# How carbon interstitials in crystals that contain boron compare in density of states near the Fermi level and maximum shift of a host atom

None of the numbers below were measured. The density of states near the Fermi level and maximum shift of a host atom of these 10 carbon interstitials in crystals that contain boron were calculated with PBEsol in VASP.

```
crystal  crystal structure                            defect  DOS within 0.4 eV of the Fermi level (states/eV per atom)  max. shift of a host atom (Å)
YB6                  Pm-3m  C interstitial, cell of 29 atoms                                                      0.116                          0.519
LaB6                 Pm-3m  C interstitial, cell of 29 atoms                                                      0.121                          0.622
ScTaB4                Pmmm  C interstitial, cell of 25 atoms                                                      0.175                          0.492
RuReB4               P-6m2  C interstitial, cell of 25 atoms                                                      0.234                          0.849
RuB2                  Pmmn  C interstitial, cell of 25 atoms                                                      0.261                          0.294
NbB2                P6/mmm  C interstitial, cell of 25 atoms                                                      0.292                          0.190
AlRe2B2               Cmmm  C interstitial, cell of 26 atoms                                                      0.350                          0.268
VB2                 P6/mmm  C interstitial, cell of 25 atoms                                                      0.360                          0.191
CoNiB2                Amm2  C interstitial, cell of 25 atoms                                                      0.432                          0.291
Fe3CoB4               Amm2  C interstitial, cell of 25 atoms                                                      0.636                          0.231
```

The density of states near the Fermi level generally moves against the maximum shift of a host atom. Crystals with a larger maximum shift of a host atom mostly show a lower density of states near the Fermi level, even if not all of them do. The C interstitial in CoNiB2 and the C interstitial in NbB2 go against this trend. The C interstitial in CoNiB2 has the larger maximum shift of a host atom (0.291 Å against 0.190 Å), yet its density of states near the Fermi level is higher, at 0.432 states/eV per atom against 0.292 states/eV per atom. The C interstitial in Fe3CoB4 has the highest density of states near the Fermi level in the table, at 0.636 states/eV per atom, and the C interstitial in YB6 the lowest, at 0.116 states/eV per atom.